### Change in volume per atom and gap between filled and empty levels of point defects in crystals that contain barium

We ran HSE06 calculations in the unnamed code for 13 point defects in crystals that contain barium and report their change in volume per atom and gap between filled and empty levels in the following table.

```json
[
  {"crystal": "BaScCuSe3", "crystal structure": "Cmcm", "defect": "Br-doped, cell of 36 atoms", "change in volume (%)": 0.756, "gap between filled and empty levels (eV)": 0.000},
  {"crystal": "BaCuSi2P3", "crystal structure": "P2_1/m", "defect": "Al-doped, cell of 28 atoms", "change in volume (%)": 0.350, "gap between filled and empty levels (eV)": 0.000},
  {"crystal": "Ba2SiTe4", "crystal structure": "P2_1/m", "defect": "La-doped, cell of 28 atoms", "change in volume (%)": -2.429, "gap between filled and empty levels (eV)": 0.000},
  {"crystal": "Ba2LaRuO6", "crystal structure": "P-1", "defect": "Cl-doped, cell of 40 atoms", "change in volume (%)": 1.922, "gap between filled and empty levels (eV)": 1.035},
  {"crystal": "BaBiO3", "crystal structure": "R-3", "defect": "Se-doped, cell of 30 atoms", "change in volume (%)": 5.368, "gap between filled and empty levels (eV)": 1.067},
  {"crystal": "BaO", "crystal structure": "NiAs type", "defect": "As-doped, cell of 48 atoms", "change in volume (%)": 3.635, "gap between filled and empty levels (eV)": 1.341},
  {"crystal": "Ba3ZnN2O", "crystal structure": "P4/mmm", "defect": "As-doped, cell of 28 atoms", "change in volume (%)": 5.146, "gap between filled and empty levels (eV)": 1.653},
  {"crystal": "Ba3V2O8", "crystal structure": "R-3m", "defect": "3.12% P", "change in volume (%)": 3.557, "gap between filled and empty levels (eV)": 1.688},
  {"crystal": "BaLaAlS4", "crystal structure": "P2_1/m", "defect": "Gd-doped, cell of 28 atoms", "change in volume (%)": -0.647, "gap between filled and empty levels (eV)": 2.674},
  {"crystal": "BaTiO3", "crystal structure": "Amm2", "defect": "8.33% Zr", "change in volume (%)": 0.964, "gap between filled and empty levels (eV)": 3.889},
  {"crystal": "Ba3SiO5", "crystal structure": "I4/mcm", "defect": "S-doped, cell of 36 atoms", "change in volume (%)": 4.488, "gap between filled and empty levels (eV)": 4.994},
  {"crystal": "BaMoO4", "crystal structure": "I4_1/a", "defect": "25% Sr", "change in volume (%)": -3.037, "gap between filled and empty levels (eV)": 5.644},
  {"crystal": "BaMg2P2O8", "crystal structure": "R-3", "defect": "25% As", "change in volume (%)": 2.139, "gap between filled and empty levels (eV)": 6.683}
]
```

The change in volume per atom does not follow the gap between filled and empty levels in any clear way in this set. Splitting the table helps here: 9 crystals contain oxygen, with a mean gap between filled and empty levels of 3.110 eV, while the other crystals average 0.668 eV.